Table of volume per atom, elastic constant C11 and elastic constant C44 for crystals that contain palladium

The table lists volume per atom, elastic constant C11 and elastic constant C44 for 14 crystals that contain palladium, calculated with MACE-MPA-0 in MACE.

```
crystal     structure  volume per atom (Å³)  C11 (GPa)  C44 (GPa)
AuPdSnBi         P3m1                23.482       97.2       23.2
SrFePdGe2       I-4m2                19.387      127.3       41.6
MgGa6Pd        P4/mmm                18.963       59.8        5.3
CuPdSn         I4/mmm                17.199      128.5       35.9
Al7Pd3          Im-3m                16.816      200.1       34.5
Al2Au3Pd3        R-3m                16.802      172.6       25.0
Nb3Pd4         I4/mmm                16.645      192.2       70.6
CoPdSi4      I4_1/amd                14.421      169.9       26.9
Ni3PdSi8       P4/mmm                14.202      199.0       26.5
Li4AlAgPd2       R-3m                14.201      101.2       11.7
MnPdSi          P-62m                13.985      216.8       86.0
Ni4CuPdSn2       R-3m                13.741      244.5       29.2
Fe2Pd          I4/mmm                13.436      240.3       76.6
FeNi4Pd         P-3m1                12.067      316.7       72.6
```

Volume per atom and elastic constant C11 tend to move in opposite directions in this table. Al7Pd3 and Li4AlAgPd2 deviate from this tendency. Al7Pd3 has the larger volume per atom of the two (16.816 Å³ against 14.201 Å³), yet its elastic constant C11 is higher than that of Li4AlAgPd2 (200.1 GPa against 101.2 GPa). Mean volume per atom: 13.337 Å³ for the 3 crystals that contain nickel, 16.849 Å³ for the remaining crystals.